All 10 films with (001) faces in the table were run through VASP with PBE to obtain their density of states near the Fermi level and work function.

```
crystal        crystal structure                     film  DOS within 0.2 eV of the Fermi level (states/eV per atom)  work function (eV)
TiC(001)               rock salt                   13.0 Å                                                      0.146               4.524
SnP(001)               rock salt                    5.6 Å                                                      0.355               4.560
Ti2NbN3(001)                Immm                   18.3 Å                                                      0.445               3.414
NaIn(001)                  Fd-3m                    9.3 Å                                                      0.540               2.979
Ta2C(001)                  Fd-3m                    4.4 Å                                                      0.655               3.935
Mo(001)                      bcc                    9.5 Å                                                      0.977               3.854
Fe2Ni3(001)                    –  13 Å, Ni at the surface                                                      0.981               4.436
LaGa2Bi3(001)                  –  10 Å, Ga at the surface                                                      1.057               4.640
BaSn(001)                   Cmcm                    4.7 Å                                                      1.272               2.620
TaNb2(001)                  Fmmm                   21.1 Å                                                      1.387               4.540
```

Plotted against each other, density of states near the Fermi level and work function scatter without a clear trend in this set. Looking down the work function column, the values run from 2.620 eV for BaSn(001) to 4.640 eV for LaGa2Bi3(001).